## Band gap, mean nearest-neighbour distance and ionisation energy for a set of films that contain oxygen

This table contains 8 films that contain oxygen together with their band gap, mean nearest-neighbour distance and ionisation energy, each calculated with PBE as implemented in GPAW.

| crystal | crystal structure | film | band gap (eV) | mean nearest-neighbour distance (Å) | ionisation energy (eV) |
|---|---|---|---|---|---|
| CaSc2CO2(100) | I4/mmm | 3.9 Å | 0.51 | 2.1004 | 2.37 |
| BaSrO2(110) | P4/mmm | 13.6 Å | 1.97 | 2.6100 | 3.07 |
| MgCdO2(110) | P4/mmm | 6.9 Å | 0.44 | 2.1875 | 4.26 |
| CaLaAlO4(100) | I4mm | 7.5 Å | 3.19 | 2.0265 | 4.84 |
| SiGeN2O(001) | P2_1 | 9.7 Å | 2.45 | 1.7187 | 6.47 |
| SiGeO4(001) | P2/c | 9.3 Å | 3.13 | 1.7361 | 7.44 |
| CaTa2O6(100) | P4_2/mnm | 4.9 Å | 3.42 | 1.9232 | 7.73 |
| SnSiO4(110) | C222_1 | 15.8 Å | 2.53 | 1.7033 | 8.24 |

With some exceptions, the crystals with a higher ionisation energy are those with a smaller mean nearest-neighbour distance. Although the ionisation energy of CaTa2O6(100) (7.73 eV) is higher than that of SiGeN2O(001) (6.47 eV), the mean nearest-neighbour distance of CaTa2O6(100) (1.9232 Å) is larger than that of SiGeN2O(001) (1.7187 Å).